**Minimum direct gap and volume per atom across crystals that contain calcium**

For 9 crystals that contain calcium, the table gives minimum direct gap and volume per atom. Everything in it was computed with r2SCAN+D4 in VASP. The mean atomic mass doesn't come out of the calculations at all. It is fixed by the formula.

\begin{tabular}{lrrrr}
\hline
crystal & structure & minimum direct gap (eV) & mean atomic mass (u) & volume per atom (Å³) \\
\hline
CaH2O2 & P-3m1 & 4.933 & 14.82 & 10.574 \\
CaCO3 & R-3c & 5.833 & 20.02 & 12.237 \\
KCaF3 & cubic perovskite & 7.254 & 27.23 & 17.270 \\
CaMg2As2 & P-3m1 & 2.379 & 47.71 & 23.066 \\
Ca2PI & R-3m & 2.225 & 59.51 & 29.461 \\
CaCdBr4 & P2/m & 3.641 & 78.68 & 31.023 \\
CaCdI4 & P2/m & 2.867 & 110.01 & 38.869 \\
RbCaIBr2 & Pmma & 4.229 & 82.45 & 39.361 \\
CsCaIBr2 & Pmma & 4.471 & 91.94 & 39.974 \\
\hline
\end{tabular}

There is a general tendency for the volume per atom to be larger where the mean atomic mass is higher, with some exceptions. One exception is CaCdI4 compared with RbCaIBr2: the mean atomic mass of CaCdI4 is higher (110.01 u against 82.45 u), but its volume per atom is smaller, at 38.869 Å³ against 39.361 Å³. CsCaIBr2 has the largest volume per atom in the table (39.974 Å³), and CaH2O2 has the smallest volume per atom (10.574 Å³).